### Crystals of two elements: formation energy, volume per atom, density and band gap

Below are the formation energy, volume per atom, density and band gap of 9 crystals of two elements. We calculated them with PBE+D3, using Quantum ESPRESSO. Measured band gaps are usually larger than those calculated with PBE+D3.

| crystal | formation energy (eV/atom) | volume per atom (Å³) | density (g/cm³) | band gap (eV) |
|---|---|---|---|---|
| SiO2 (P4_12_12) | -2.80 | 14.158 | 2.35 | 5.67 |
| MgCl2 (R-3m) | -1.98 | 22.725 | 2.32 | 5.49 |
| SiO2 (rutile) | -2.69 | 7.933 | 4.19 | 5.30 |
| La2O3 (P-3m1) | -3.44 | 16.233 | 6.67 | 3.86 |
| GeO2 (P3_121) | -1.64 | 13.822 | 4.19 | 3.31 |
| Bi2Te3 (R-3m) | -0.24 | 34.504 | 7.71 | 0.23 |
| Sn5C3 (P-43m) | 0.96 | 20.692 | 6.32 | 0.00 |
| HgTe (NiAs type) | 0.04 | 28.371 | 9.60 | 0.00 |
| LiAl (WC type) | -0.19 | 15.320 | 1.84 | 0.00 |

Here formation energy and band gap mostly move in opposite directions. A higher formation energy usually comes with a smaller band gap. Compare MgCl2 and La2O3. MgCl2 has the higher formation energy, -1.98 eV/atom against -3.44 eV/atom. But its band gap, 5.49 eV, is larger than the 3.86 eV of La2O3.